This table summarizes calculated values of work function, mean nearest-neighbour distance and surface energy for 8 films with (110) faces. Each value comes from PBE, as implemented in SIESTA.

```
crystal	crystal structure	film	work function (eV)	mean nearest-neighbour distance (Å)	surface energy (J/m²)
InBi(110)	zinc blende	19.3 Å	3.93	2.9658	0.288
In(110)	fcc	10.1 Å	3.61	3.2446	0.374
AlCu(110)	P4/mmm	10.3 Å	4.34	2.6046	1.297
NiSi(110)	Pnma	8.4 Å	4.45	2.2477	1.997
NiCu(110)	P4/mmm	10.5 Å	4.65	2.4721	2.167
TaAl(110)	P4/mmm	9.9 Å	3.79	2.8089	2.170
VNi2(110)	Immm	10.2 Å	4.48	2.4487	2.530
Ta(110)	bcc	13.9 Å	4.28	2.8191	2.551
```

A larger mean nearest-neighbour distance generally goes along with a smaller work function in this set. An example of an exception is provided by NiCu(110) and NiSi(110). The mean nearest-neighbour distance is larger for NiCu(110) (2.4721 Å) than for NiSi(110) (2.2477 Å), but the work function is larger for NiCu(110), at 4.65 eV against 4.45 eV. The mean nearest-neighbour distance ranges from 2.2477 Å for NiSi(110) to 3.2446 Å for In(110).